**The band gaps of crystals of space group I4_1/amd that contain oxygen**

Listed below are 9 crystals of space group I4_1/amd that contain oxygen together with their band gaps, as calculated with G0W0@PBEsol using VASP 6.6.1. The crystal structures used in these calculations had previously been relaxed with PBEsol. The column with the mean atomic mass is derived from the formula and not from any calculation.

| crystal | mean atomic mass (u) | band gap (eV) |
|---|---|---|
| SnO2 | 50.2 | 3.146 |
| TiO2 | 26.6 | 3.678 |
| TaBO4 | 42.6 | 5.296 |
| GeO2 | 34.9 | 4.590 |
| CaZnO2 | 34.4 | 4.068 |
| SiO2 | 20.0 | 9.009 |
| LiScO2 | 21.0 | 6.288 |
| HfO2 | 70.2 | 6.449 |
| ZrO2 | 41.1 | 5.744 |

Among these crystals, SiO2 has the largest band gap, at 9.009 eV, and SnO2 the smallest, at 3.146 eV. No clear trend connects the mean atomic mass with the band gap among these crystals. The band gap falls steadily along the series SiO2 9.009 eV, GeO2 4.590 eV, SnO2 3.146 eV, in which one element descends its group of the periodic table.